We calculated the electron affinity, minimum direct gap, layer spacing and energy above the bulk of 7 sheets that contain chlorine with rev-vdW-DF2 in Quantum ESPRESSO 7.5 and list the results below.

```
crystal,form,electron affinity (eV),minimum direct gap (eV),layer spacing (Å),energy above the bulk (J/m²)
AgPb4ClO4,2 layers,3.2,2.6,6.30,0.49
Ge2NCl,2 layers,4.8,1.2,10.13,0.29
ZrNCl,2 layers,5.0,2.1,9.24,0.24
ZnGeCl6,2 layers,5.5,2.3,5.82,0.21
CdCl2,3 layers,4.6,3.5,5.88,0.20
MgCl2,2 layers,2.6,5.8,5.86,0.20
CaCl2,2 layers,2.7,5.8,5.73,0.18
```

Ordered by electron affinity, the crystals fall roughly into the reverse order of minimum direct gap. The trend does not hold for ZnGeCl6 relative to Ge2NCl. The electron affinity is larger for ZnGeCl6 (5.5 eV) than for Ge2NCl (4.8 eV), while the minimum direct gap is larger for ZnGeCl6 (2.3 eV) than for Ge2NCl (1.2 eV). At the top of the electron affinity scale stands ZnGeCl6 with 5.5 eV, at the bottom MgCl2 with 2.6 eV.